## A table of Fermi velocity and density of states near the Fermi level for crystals of three elements

We calculated the Fermi velocity and density of states near the Fermi level of 9 crystals of three elements with r2SCAN, using VASP, and collect the results here. We took the structures as relaxed with PBE and did not relax them again. Only the mean atomic mass is not a calculated result. It is obtained from the chemical formula.

```json
[
  {"crystal": "LiMoN2", "structure": "R3m", "mean Fermi velocity (×10⁵ m/s)": 3.0, "DOS within 0.2 eV of the Fermi level (states/eV per atom)": 0.610, "mean atomic mass (u)": 32.73},
  {"crystal": "Ti2SiGe", "structure": "Pmmm", "mean Fermi velocity (×10⁵ m/s)": 4.0, "DOS within 0.2 eV of the Fermi level (states/eV per atom)": 0.540, "mean atomic mass (u)": 49.11},
  {"crystal": "Ti2SiGe", "structure": "P4/mmm", "mean Fermi velocity (×10⁵ m/s)": 3.9, "DOS within 0.2 eV of the Fermi level (states/eV per atom)": 0.559, "mean atomic mass (u)": 49.11},
  {"crystal": "CdNiS2", "structure": "R3m", "mean Fermi velocity (×10⁵ m/s)": 3.2, "DOS within 0.2 eV of the Fermi level (states/eV per atom)": 0.425, "mean atomic mass (u)": 58.81},
  {"crystal": "CoNiRu2", "structure": "P3m1", "mean Fermi velocity (×10⁵ m/s)": 3.4, "DOS within 0.2 eV of the Fermi level (states/eV per atom)": 0.987, "mean atomic mass (u)": 79.94},
  {"crystal": "TiCu2Au", "structure": "F-43m", "mean Fermi velocity (×10⁵ m/s)": 3.3, "DOS within 0.2 eV of the Fermi level (states/eV per atom)": 0.804, "mean atomic mass (u)": 92.98},
  {"crystal": "CoAuAs2", "structure": "P-3m1", "mean Fermi velocity (×10⁵ m/s)": 4.0, "DOS within 0.2 eV of the Fermi level (states/eV per atom)": 0.674, "mean atomic mass (u)": 101.44},
  {"crystal": "AlRu2W", "structure": "P4/mmm", "mean Fermi velocity (×10⁵ m/s)": 5.1, "DOS within 0.2 eV of the Fermi level (states/eV per atom)": 0.541, "mean atomic mass (u)": 103.24},
  {"crystal": "AgSbTe2", "structure": "R-3m", "mean Fermi velocity (×10⁵ m/s)": 5.9, "DOS within 0.2 eV of the Fermi level (states/eV per atom)": 0.192, "mean atomic mass (u)": 121.21}
]
```

If you sort the crystals by mean atomic mass, the Fermi velocity mostly increases along with it, though a few crystals break the pattern. One exception is TiCu2Au, with a mean atomic mass of 92.98 u and a Fermi velocity of 3.3 ×10⁵ m/s, compared with Ti2SiGe (Pmmm), with a mean atomic mass of 49.11 u and a Fermi velocity of 4.0 ×10⁵ m/s. Its mean atomic mass is higher, but its Fermi velocity is lower.